**Formation energy and mean nearest-neighbour distance of crystals of space group P6/mmm that contain carbon**

For 8 crystals of space group P6/mmm that contain carbon, the formation energy and mean nearest-neighbour distance listed here come from calculations with PBEsol, carried out in Quantum ESPRESSO 7.5.

```
crystal  formation energy (eV/atom)  mean nearest-neighbour distance (Å)
NbC2                         1.1225                                 2.00
TiC2                         0.4031                                 1.83
LiHgC12                     -0.0073                                 1.66
LiZnC12                      0.0638                                 1.65
CsC8                        -0.0961                                 1.63
LiInC12                      0.0558                                 1.63
RbC8                        -0.0717                                 1.62
LiC6                        -0.0549                                 1.56
```

Of all the crystals listed, NbC2 has the highest formation energy, namely 1.1225 eV/atom, and CsC8 the lowest, namely -0.0961 eV/atom. There is a general trend linking the two properties. Crystals whose mean nearest-neighbour distance is larger mostly have a formation energy that is higher too. CsC8 and LiC6 go against the tendency: CsC8 has the larger mean nearest-neighbour distance of the two (1.63 Å against 1.56 Å), while its formation energy is lower (-0.0961 eV/atom against -0.0549 eV/atom).